For 10 crystals that contain copper, the density and formation energy were calculated with PET-OMat-S using UPET, and the results are collected in the following table. The column for mean atomic mass comes from the chemical formula alone and not from the calculations.

```json
[
  {"crystal": "MgCu2SiS4 (Pmn2_1)", "mean atomic mass (u)": 38, "density (g/cm³)": 3.367, "formation energy (eV/atom)": -0.71},
  {"crystal": "Cu2Pd5 (C2/m)", "mean atomic mass (u)": 94, "density (g/cm³)": 10.851, "formation energy (eV/atom)": -0.07},
  {"crystal": "InCu2BiSb2 (R3m)", "mean atomic mass (u)": 116, "density (g/cm³)": 7.928, "formation energy (eV/atom)": 0.07},
  {"crystal": "Ga2Cu (antifluorite)", "mean atomic mass (u)": 68, "density (g/cm³)": 6.805, "formation energy (eV/atom)": -0.09},
  {"crystal": "InTlCu2Se4 (I-4)", "mean atomic mass (u)": 95, "density (g/cm³)": 6.092, "formation energy (eV/atom)": -0.33},
  {"crystal": "InCu4 (P-6m2)", "mean atomic mass (u)": 74, "density (g/cm³)": 8.515, "formation energy (eV/atom)": 0.22},
  {"crystal": "Cu3PtSn4 (P2/m)", "mean atomic mass (u)": 108, "density (g/cm³)": 9.012, "formation energy (eV/atom)": -0.17},
  {"crystal": "CuBiS2 (Amm2)", "mean atomic mass (u)": 84, "density (g/cm³)": 6.802, "formation energy (eV/atom)": -0.11},
  {"crystal": "CoCu2RhIr2 (Pmm2)", "mean atomic mass (u)": 112, "density (g/cm³)": 14.247, "formation energy (eV/atom)": 0.11},
  {"crystal": "VCuS2 (P-3m1)", "mean atomic mass (u)": 45, "density (g/cm³)": 4.916, "formation energy (eV/atom)": -0.55}
]
```

The values of density span the interval between MgCu2SiS4, at 3.367 g/cm³, and CoCu2RhIr2, at 14.247 g/cm³. In general, the density is higher where the formation energy is higher, with some exceptions. The comparison of InCu2BiSb2 with Cu3PtSn4 runs against this pattern. Although InCu2BiSb2 has a higher formation energy (0.07 eV/atom versus −0.17 eV/atom), its density of 7.928 g/cm³ is lower than that of Cu3PtSn4 (9.012 g/cm³). InCu4 also departs from the tendency. Its formation energy of 0.22 eV/atom is higher than the −0.07 eV/atom of Cu2Pd5, yet its density, 8.515 g/cm³, is lower than that of Cu2Pd5, which is 10.851 g/cm³. If the table is divided into the 3 crystals that contain sulfur and the others, the mean density of the two groups is 5.028 g/cm³ and 9.064 g/cm³ respectively.